# Computed values of elastic constant C13 and Young's modulus for crystals of three elements

Listed here are 12 crystals of three elements together with their elastic constant C13 and Young's modulus, each value having been calculated at the PBEsol level in Quantum ESPRESSO 7.5.

<table>
<tr><th>crystal</th><th>structure</th><th>C13 (GPa)</th><th>Young's modulus (GPa)</th></tr>
<tr><td>Cd2TeSe</td><td>P3m1</td><td>32.4</td><td>38</td></tr>
<tr><td>Hg4Se3S</td><td>P-4m2</td><td>48.6</td><td>39</td></tr>
<tr><td>LiBeSb</td><td>P4/nmm</td><td>19.5</td><td>59</td></tr>
<tr><td>Al2SbP</td><td>P3m1</td><td>33.5</td><td>88</td></tr>
<tr><td>Al7As6P</td><td>R3m</td><td>39.1</td><td>103</td></tr>
<tr><td>LiRhO2</td><td>R-3m</td><td>75.6</td><td>135</td></tr>
<tr><td>LaAl3Ag2</td><td>P6/mmm</td><td>58.7</td><td>137</td></tr>
<tr><td>MgSiO3</td><td>R-3c</td><td>43.6</td><td>148</td></tr>
<tr><td>AlInO3</td><td>R-3c</td><td>95.4</td><td>214</td></tr>
<tr><td>TiNiSi</td><td>P-62m</td><td>135.0</td><td>267</td></tr>
<tr><td>B2TeC</td><td>I-42d</td><td>110.0</td><td>338</td></tr>
<tr><td>HfMoN2</td><td>P-6m2</td><td>174.9</td><td>489</td></tr>
</table>

Of all the entries, HfMoN2 shows the highest elastic constant C13 (174.9 GPa) and LiBeSb the lowest (19.5 GPa). A higher elastic constant C13 is usually accompanied by a higher Young's modulus in this table. An exception is Hg4Se3S compared with Al2SbP. Its elastic constant C13 is higher: 48.6 GPa versus 33.5 GPa. Its Young's modulus is lower: 39 GPa versus 88 GPa.